Here are 12 crystals that contain cobalt with their mean nearest-neighbour distance, density of states near the Fermi level and density, calculated with r2SCAN+rVV10 using VASP. Unlike the other columns, the mean atomic mass is simply worked out from the formula.

| crystal | mean nearest-neighbour distance (Å) | mean atomic mass (u) | DOS within 0.2 eV of the Fermi level (states/eV per atom) | density (g/cm³) |
|---|---|---|---|---|
| CoPt (CsCl type) | 2.611 | 127 | 0.77 | 15.391 |
| CoPd (WC type) | 2.613 | 83 | 0.92 | 10.571 |
| ZrCo2 (cubic Laves) | 2.550 | 70 | 1.21 | 8.752 |
| MnCo2Ge (Heusler) | 2.457 | 61 | 0.32 | 8.920 |
| CoCu (WC type) | 2.467 | 61 | 0.52 | 9.114 |
| CrCo2Ge (Heusler) | 2.459 | 61 | 0.48 | 8.796 |
| CoNi (CsCl type) | 2.415 | 59 | 1.14 | 9.008 |
| FeCoNi2 (Heusler) | 2.437 | 58 | 0.83 | 8.654 |
| TiCoSi (half-Heusler) | 2.394 | 45 | 1.79 | 5.301 |
| AlCo (WC type) | 2.452 | 43 | 0.48 | 5.971 |
| CoNi2Si6 (P-3m1) | 2.287 | 38 | 0.14 | 5.033 |
| KCoF3 (cubic perovskite) | 2.175 | 31 | 0.93 | 3.972 |

Crystals with a higher density mostly have a higher mean atomic mass as well, though not in every case. Compare CoNi with ZrCo2. The density of CoNi is higher (9.008 g/cm³ against 8.752 g/cm³), and still its mean atomic mass of 59 u is lower than that of ZrCo2, which is 70 u. CoPt has the highest density in the table, at 15.391 g/cm³, and KCoF3 the lowest, at 3.972 g/cm³.